This table gives the minimum direct gaps of 11 crystals of space group Pm as calculated with WC in GPAW. The geometries come from a prior relaxation with PBEsol, a method other than the one used for the properties. No calculation enters the mean atomic mass, which follows from the composition given by each formula.

```
crystal      minimum direct gap (eV)  mean atomic mass (u)
Hg2Pb2Te3Se                    0.260                159.67
Al2Ga2PN3                      0.310                 33.30
GaInAsP                        0.339                 72.61
Al6Sb5As                       0.671                 70.47
Mg3Zn4CdO8                     0.858                 35.93
WSnO5                          0.872                 54.65
Al4SbAs2P                      0.895                 51.31
Al2GaAsN4                      1.192                 31.83
Al4AsP3                        1.315                 34.47
Si7SnC8                        1.552                 25.71
ZrTiSi2O8                      4.279                 26.94
```

The mean atomic mass and the minimum direct gap move mostly in opposite directions: a higher mean atomic mass usually goes with a smaller minimum direct gap. WSnO5 and Al2Ga2PN3 go against this tendency: WSnO5 has the higher mean atomic mass (54.65 u against 33.30 u), yet its minimum direct gap is larger, 0.872 eV against 0.310 eV. The 3 crystals that contain oxygen have a mean minimum direct gap of 2.003 eV, the others one of 0.817 eV.